### Sheets that contain selenium compared by ionisation energy and electron affinity

Calculations with r2SCAN in GPAW supplied the ionisation energy and electron affinity shown for the 16 sheets that contain selenium in this table. Atomic positions and cells were taken from a prior relaxation with PBE+D3(BJ).

```
crystal                            form  ionisation energy (eV)  electron affinity (eV)
SnSe2              parallel, Se over Sn                   6.265                   5.512
InSe         parallel, Se over a hollow                   5.912                   4.485
HfSnSe4                        2 layers                   6.065                   5.253
W2Se3S                         2 layers                   4.899                   3.612
GeSe2                      single layer                   5.804                   5.694
MoSe2                          3 layers                   5.171                   4.126
HfSeS                      single layer                   6.045                   5.149
TiSn2Se6                   single layer                   5.807                   5.776
Ga2TeSe                        2 layers                   5.190                   3.768
GaInSe2                        2 layers                   5.953                   4.483
GaSe      turned 180°, Se over a hollow                   5.711                   3.759
SnSeS                      single layer                   6.445                   5.308
TiSeS                      single layer                   6.488                   5.724
Bi2Te2Se                   single layer                   5.574                   4.366
WSeS                           2 layers                   5.797                   4.301
MoSeS                          2 layers                   4.682                   3.739
```

- Crystals with a higher ionisation energy tend to have a larger electron affinity as well, though the trend is not strict.
- Not every pair follows it, however. For HfSnSe4 the ionisation energy is 6.065 eV and for TiSn2Se6 it is 5.807 eV, so HfSnSe4 has the higher ionisation energy, but its electron affinity of 5.253 eV is smaller than the 5.776 eV found for TiSn2Se6.
- HfSeS is also an exception when set beside GeSe2, because its ionisation energy of 6.045 eV is higher than the 5.804 eV of GeSe2 while its electron affinity of 5.149 eV is smaller than the 5.694 eV of GeSe2.
- The 4 crystals that contain tin have a mean electron affinity of 5.462 eV, while the remaining ones average 4.434 eV.